For 7 crystals that contain strontium, we calculated densities of states at the Fermi level with r2SCAN in VASP 6.6.1. The results are in the table. Geometries were taken from an earlier relaxation with PBEsol. The column with mean atomic mass needs no calculation. The formula fixes it.

```
crystal     structure  DOS at the Fermi level (states/eV per atom)  mean atomic mass (u)
SrScC4           C2/m                                         0.18                 30.10
Sr2TiTaO6       Fm-3m                                         0.21                 50.01
SrHfC4           C2/m                                         0.22                 52.36
BaSrW2O6       P4/mmm                                         0.31                 68.86
BaSrV2O6       P4/mmm                                         0.35                 42.28
SrGa2          P6/mmm                                         0.38                 75.69
SrHfBi2Sb4     P4/mmm                                         0.69                146.39
```

SrHfBi2Sb4 has the highest density of states at the Fermi level, at 0.69 states/eV per atom. SrScC4 has the lowest density of states at the Fermi level, at 0.18 states/eV per atom. Where the density of states at the Fermi level is higher, the mean atomic mass is usually higher too. Not all crystals follow this. BaSrV2O6 has a higher density of states at the Fermi level than SrHfC4, 0.35 states/eV per atom against 0.22 states/eV per atom. Its mean atomic mass, 42.28 u, is still lower than the 52.36 u of SrHfC4. These results say nothing about whether all the crystals can be made. Some exist only in calculations.